## Table of effective electron mass and minimum direct gap: crystals that contain boron

The effective electron mass and minimum direct gap below were calculated for 7 crystals that contain boron with r2SCAN+D3(BJ), using VASP. Before these calculations, each structure was relaxed with PBE+D3(BJ). Mean atomic mass comes from the formula, not from the calculations.

```json
[
  {"crystal": "AlB5As6 (Amm2)", "mean atomic mass (u)": 44.21, "electron mass (mₑ)": 0.2, "minimum direct gap (eV)": 0.9},
  {"crystal": "GaBAsN (P-6m2)", "mean atomic mass (u)": 42.37, "electron mass (mₑ)": 0.2, "minimum direct gap (eV)": 0.9},
  {"crystal": "AlB5P6 (Amm2)", "mean atomic mass (u)": 22.24, "electron mass (mₑ)": 0.2, "minimum direct gap (eV)": 1.1},
  {"crystal": "AlGaBN3 (P6_3mc)", "mean atomic mass (u)": 24.92, "electron mass (mₑ)": 0.3, "minimum direct gap (eV)": 1.9},
  {"crystal": "Al2GaBN4 (Pmm2)", "mean atomic mass (u)": 23.82, "electron mass (mₑ)": 0.3, "minimum direct gap (eV)": 2.9},
  {"crystal": "AlGaB2N4 (Pmm2)", "mean atomic mass (u)": 21.79, "electron mass (mₑ)": 0.5, "minimum direct gap (eV)": 3.4},
  {"crystal": "AlB3P2N2 (Cm)", "mean atomic mass (u)": 18.67, "electron mass (mₑ)": 0.7, "minimum direct gap (eV)": 2.2}
]
```

Crystals with a larger minimum direct gap mostly have a larger effective electron mass as well. Compare Al2GaBN4 with AlB3P2N2. With 2.9 eV, Al2GaBN4 has the larger minimum direct gap (against 2.2 eV), yet its effective electron mass of 0.3 mₑ is smaller than the 0.7 mₑ of AlB3P2N2.